PBE calculations in GPAW gave the ionisation energy and electron affinity listed here for 10 films that contain arsenic. Relaxation of the structures had been done with PBEsol, ahead of the calculations listed here.

| crystal | crystal structure | film | ionisation energy (eV) | electron affinity (eV) |
|---|---|---|---|---|
| Ga3Sb2As(100) | I-4m2 | 4.2 Å | 4.789 | 4.0 |
| CoAs2(010) | P2_1/c | 11.6 Å | 4.920 | 4.8 |
| AlIn2Sb2As(010) | Imm2 | 6.6 Å | 4.603 | 4.4 |
| Al3Sb2As(11-20) | P3m1 | 4.2 Å | 5.104 | 3.5 |
| Al2InAs3(11-20) | P3m1 | 4.1 Å | 5.444 | 3.7 |
| AlGaAsN(11-20) | P3m1 | 3.6 Å | 5.322 | 3.1 |
| BiAs(11-20) | R3m | 12.6 Å | 4.494 | 4.4 |
| AlGa4InAs2P4(010) | Cm | 5.9 Å | 5.184 | 5.0 |
| AsP(11-20) | R3m | 21.8 Å | 4.824 | 4.8 |
| BAsO4(100) | I-4 | 9.0 Å | 8.431 | 5.2 |

The highest ionisation energy was found for BAsO4(100), at 8.431 eV. The lowest ionisation energy was that of BiAs(11-20), at 4.494 eV. In this set, ionisation energy and electron affinity appeared unrelated.